# Calculated volume per atom and density of crystals with the diamond structure

For 12 crystals with the diamond structure, the table gives the volume per atom and density obtained from PBEsol calculations in VASP 6.6.1.

```
crystal  volume per atom (Å³)  density (g/cm³)
Lu                       46.4              6.3
Hf                       32.1              9.2
Cl                       31.0              1.9
Se                       30.2              4.3
Ag                       27.6              6.5
Ta                       27.2             11.1
As                       27.1              4.6
W                        24.0             12.7
S                        23.0              2.3
Pt                       22.9             14.1
Tc                       20.5              7.8
Mn                       14.6              6.3
```

No clear link between the density and the volume per atom appears among these crystals. Here the density is computed as the mean atomic mass over the volume per atom. Masses are in u and volumes in Å³, so the ratio is multiplied by 1.6605 to give g/cm³. The largest volume per atom in the table belongs to Lu (46.4 Å³), the smallest to Mn (14.6 Å³).